### A survey of point defects in crystals that contain selenium by calculated defect formation energy, outward shift of the neighbours and maximum shift of a host atom

For 19 point defects in crystals that contain selenium, the defect formation energy, outward shift of the neighbours and maximum shift of a host atom listed here were calculated with PET-OMat-S+D3(BJ), using UPET 0.3.1.

| crystal | crystal structure | defect | defect formation energy (eV) | mean outward shift of neighbours (Å) | max. shift of a host atom (Å) |
|---|---|---|---|---|---|
| HfSnSe4 | P-3m1 | Hf-on-Sn antisite, cell of 24 atoms | −2.426 | −0.032 | 0.04 |
| CuBiSeO | P4/nmm | Cu vacancy, cell of 31 atoms | 0.171 | −0.032 | 0.06 |
| Mo2TeSe3 | P-3m1 | Mo vacancy (next to 6 Se), cell of 35 atoms | 4.775 | −0.035 | 0.06 |
| WMoTeSe3 | P3m1 | W vacancy, cell of 23 atoms | 4.310 | −0.028 | 0.07 |
| WMoSeS3 | P3m1 | S-on-Mo antisite (next to 6 S), cell of 36 atoms | 5.391 | 0.059 | 0.09 |
| Ga4Te2SeS | P3m1 | S-on-Te antisite (site 2 of 2), cell of 32 atoms | −0.900 | −0.095 | 0.10 |
| ZnCdTeSe | R3m | Cd-on-Te antisite, cell of 28 atoms | 3.240 | 0.079 | 0.12 |
| Bi3TeSe2 | P3m1 | Se-on-Bi antisite (site 6 of 6), cell of 36 atoms | 1.615 | 0.072 | 0.12 |
| GaIn3Se4 | P3m1 | In-on-Ga antisite (site 2 of 2), cell of 48 atoms | −0.043 | 0.148 | 0.15 |
| MgCdSe2 | P3m1 | Se-on-Mg antisite, cell of 36 atoms | 4.124 | 0.106 | 0.17 |
| Sb2TeSe2 | R3m | Te vacancy, +2% biaxial strain in the (0001) plane, cell of 34 atoms | 1.665 | −0.106 | 0.17 |
| W2Mo3Se7S3 | Cm | W vacancy (next to 3 S and 3 Se), cell of 29 atoms | 5.180 | −0.012 | 0.23 |
| Ga3InSe2S2 | P3m1 | Se vacancy (site 1 of 2), cell of 31 atoms | 2.785 | −0.259 | 0.27 |
| Ga4TeSe3 | P3m1 | Se vacancy (site 2 of 3), cell of 31 atoms | 2.899 | −0.270 | 0.27 |
| Mg3Zn3Se5O | R3 | Zn vacancy (site 2 of 3), cell of 23 atoms | 3.091 | 0.410 | 0.41 |
| Ga2SeS | P-3m1 | Ga-on-Se antisite (site 1 of 2), cell of 48 atoms | 2.960 | 0.251 | 0.65 |
| Ga3InSe4 | P3m1 | Ga vacancy (site 1 of 3), −1% biaxial strain in the (0001) plane, cell of 31 atoms | 2.317 | −0.472 | 0.87 |
| In2SeS | P3m1 | In vacancy (site 3 of 4), cell of 31 atoms | 2.453 | −0.786 | 1.23 |
| SiSe2 | P2_1/c | Si vacancy (site 2 of 2), cell of 23 atoms | 1.957 | −0.189 | 1.28 |

No clear connection between the outward shift of the neighbours and the maximum shift of a host atom appears in these data. Between the Hf-on-Sn antisite in HfSnSe4 and the Si vacancy in SiSe2 lies the full spread in maximum shift of a host atom, from 0.04 Å to 1.28 Å. Averaged over the 4 crystals that contain indium, the maximum shift of a host atom comes to 0.63 Å, while the others average 0.26 Å. The energies listed are for neutral defects, with atoms exchanged with the pure elements.